Crystals of space group R-3m: density, formation energy and mean nearest-neighbour distance

Here are density, formation energy and mean nearest-neighbour distance for 18 crystals of space group R-3m. The calculations used PBEsol and were carried out in the unnamed code.

| crystal | density (g/cm³) | formation energy (eV/atom) | mean nearest-neighbour distance (Å) |
|---|---|---|---|
| Pt4Os | 21.8 | 0.033 | 2.71 |
| HfNi3 | 11.8 | -0.542 | 2.51 |
| CuAuSn | 11.2 | -0.034 | 2.58 |
| Ta6Al7 | 10.2 | -0.239 | 2.62 |
| ZnCu | 8.7 | -0.066 | 2.57 |
| NbIn | 8.5 | 0.236 | 2.91 |
| ZrNb3C4 | 7.6 | -0.721 | 2.24 |
| Ag4S3 | 7.0 | 0.055 | 2.57 |
| CsCd4As3 | 6.1 | -0.219 | 2.79 |
| Al3Cu4 | 6.0 | 0.008 | 2.55 |
| ZrHfS4 | 6.0 | -1.368 | 2.53 |
| Sn6SbAs3 | 5.7 | 0.171 | 2.91 |
| CaPd4O8 | 5.5 | -0.797 | 2.06 |
| Zr3Al4C6 | 4.8 | -0.492 | 2.12 |
| BaSi2 | 4.0 | -0.280 | 2.76 |
| SrSi2 | 3.3 | -0.356 | 2.70 |
| SrNiCl6 | 3.2 | -1.200 | 2.31 |
| CaSi2 | 2.4 | -0.417 | 2.62 |

In CaSi2 2.62 Å, SrSi2 2.70 Å, BaSi2 2.76 Å, one element goes down its group of the periodic table. The mean nearest-neighbour distance increases steadily along the series. Crystals with a higher formation energy mostly have a larger mean nearest-neighbour distance as well. Ag4S3 and BaSi2 run against this tendency. The formation energy of Ag4S3 is higher, at 0.055 eV/atom against -0.280 eV/atom. Yet its mean nearest-neighbour distance is smaller, at 2.57 Å against 2.76 Å. A further case runs against the tendency. For Al3Cu4, the formation energy is 0.008 eV/atom, and for SrSi2 it is -0.356 eV/atom. The mean nearest-neighbour distance of Al3Cu4 is smaller, at 2.55 Å compared to 2.70 Å for SrSi2.